GPAW 26.7.0 was used with PBEsol to calculate the surface energy and band gap of the 14 films with (010) faces that contain chlorine tabulated below.

| crystal | crystal structure | film | surface energy (J/m²) | band gap (eV) |
|---|---|---|---|---|
| TlBiCl4(010) | Cmmm | 15.2 Å | 0.032 | 1.6 |
| RbK2Cl3(010) | Immm | 6.4 Å | 0.118 | 4.9 |
| K3Na2Cl5(010) | Immm | 6.1 Å | 0.122 | 5.0 |
| KNa2Cl3(010) | Immm | 14.8 Å | 0.123 | 4.9 |
| CsHClF(010) | Ima2 | 3.4 Å | 0.126 | 5.0 |
| Li2AgCl3(010) | Immm | 13.1 Å | 0.170 | 2.8 |
| BaCl2(010) | Pnma | 4.7 Å | 0.192 | 5.7 |
| Rb2K3Cl5(010) | C2/m | 8.0 Å | 0.201 | 4.2 |
| Na2Ag3Cl5(010) | C2/m | 3.9 Å | 0.207 | 2.7 |
| Na2MnCl4(010) | Pbam | 17.6 Å | 0.263 | 1.8 |
| BaCSNCl(010) | P2_1/m | 11.4 Å | 0.302 | 3.9 |
| SrCl2(010) | Pnnm | 6.6 Å | 0.303 | 5.1 |
| Sr2CN2Cl2(010) | C2/m | 10.6 Å | 0.453 | 3.2 |
| LiAuAsCl(010) | Pmmn | 11.9 Å | 0.485 | 0.0 |

BaCl2(010) has the largest band gap of all entries, at 5.7 eV. At the other end is LiAuAsCl(010), with 0.0 eV. The band gap of a crystal here gives little indication of its surface energy. The 4 crystals that contain potassium have a mean band gap of 4.8 eV. For the remaining entries the mean is 3.2 eV.